The table lists the band gap and surface energy of 8 films that contain mercury, calculated with PBE in Quantum ESPRESSO.

| crystal | crystal structure | film | band gap (eV) | surface energy (J/m²) |
|---|---|---|---|---|
| Na2HgO2(110) | I4/mmm | 7.4 Å | 2.0 | 0.2 |
| HgCdSe2(11-20) | P3m1 | 8.8 Å | 1.1 | 0.2 |
| CdHg4S5(100) | I-4m2 | 6.4 Å | 0.9 | 0.2 |
| ZnHg4Te5(100) | I-4m2 | 9.3 Å | 0.7 | 0.1 |
| HgTe(10-10) | P3_121 | 5.5 Å | 0.2 | 0.3 |
| CdHg(11-20) | R-3m | 3.5 Å | 0.0 | 0.3 |
| SrHg(110) | CsCl type | 5.7 Å | 0.0 | 0.5 |
| SrAg2Hg(001) | Cmcm | 7.5 Å | 0.0 | 0.6 |

A higher surface energy is, in most cases, accompanied by a smaller band gap. Compared with ZnHg4Te5(100), Na2HgO2(110) has a higher surface energy (0.2 J/m² against 0.1 J/m²) but a larger band gap (2.0 eV against 0.7 eV), contrary to the trend. The highest surface energy in the set belongs to SrAg2Hg(001), at 0.6 J/m², while ZnHg4Te5(100) has the lowest surface energy, at 0.1 J/m².